# Calculated mean nearest-neighbour distance and Young's modulus of crystals of space group Pm-3m

The table below lists mean nearest-neighbour distance and Young's modulus for 10 crystals of space group Pm-3m. All values were calculated at the PET-MAD-S 1.6 level with UPET.

```
crystal,mean nearest-neighbour distance (Å),Young's modulus (GPa)
Sc3HfN4,2.2456,427.02
Mg3CdO4,2.1943,235.38
KB6,1.8814,214.17
Mg8Si3Ge,2.7429,114.78
LiAlAg2,2.7241,86.68
Sr3BiN,2.8267,86.42
Ca3SnSe4,2.9814,81.41
SrCd3F8,2.3563,80.32
Ca4Te3Se,3.1424,69.00
Sb,3.0817,66.85
```

At the upper end of the mean nearest-neighbour distance range is Ca4Te3Se with 3.1424 Å. At the lower end is KB6 with 1.8814 Å. Crystals with a higher Young's modulus tend to have a smaller mean nearest-neighbour distance, though not in every case. The tendency does not hold for Sc3HfN4 compared with KB6. With a higher Young's modulus (427.02 GPa, against 214.17 GPa for KB6), Sc3HfN4 has a larger mean nearest-neighbour distance, 2.2456 Å against 1.8814 Å. One more exception is given by Mg8Si3Ge and SrCd3F8. Although the Young's modulus of Mg8Si3Ge is higher (114.78 GPa compared with 80.32 GPa), the mean nearest-neighbour distance of Mg8Si3Ge is larger (2.7429 Å compared with 2.3563 Å). Ca3SnSe4 and SrCd3F8 have nearly the same Young's modulus (81.41 GPa and 80.32 GPa) but clearly different mean nearest-neighbour distances (2.9814 Å and 2.3563 Å).